Mean nearest-neighbour distance and band gap of films with (11-20) faces

Using the unnamed code at the r2SCAN level, we calculated the mean nearest-neighbour distance and band gap of 9 films with (11-20) faces. The values are listed below.

| crystal | crystal structure | film | mean nearest-neighbour distance (Å) | band gap (eV) |
|---|---|---|---|---|
| Bi(11-20) | – | 14 Å, Bi at the surface | 3.02 | 0.0 |
| LaTiAl4(11-20) | P6/mmm | 6.7 Å | 2.75 | 0.0 |
| NaLiCl2(11-20) | R-3m | 11.3 Å | 2.50 | 5.6 |
| BeCdHgSe3(11-20) | P3m1 | 8.1 Å | 2.41 | 1.7 |
| GaInP2(11-20) | P3m1 | 8.0 Å | 2.38 | 2.0 |
| Ge2Sn3C(11-20) | P3m1 | 6.1 Å | 2.38 | 0.0 |
| TiB2(11-20) | P6/mmm | 9.1 Å | 1.93 | 0.0 |
| BaRu2O6(11-20) | P-31m | 7.9 Å | 1.93 | 0.0 |
| KCaCO3F(11-20) | P-6m2 | 10.3 Å | 1.77 | 4.7 |

The largest mean nearest-neighbour distance here is that of Bi(11-20), 3.02 Å, and the smallest is found for KCaCO3F(11-20), 1.77 Å. The band gap and the mean nearest-neighbour distance do not appear to be related in any clear way for these crystals.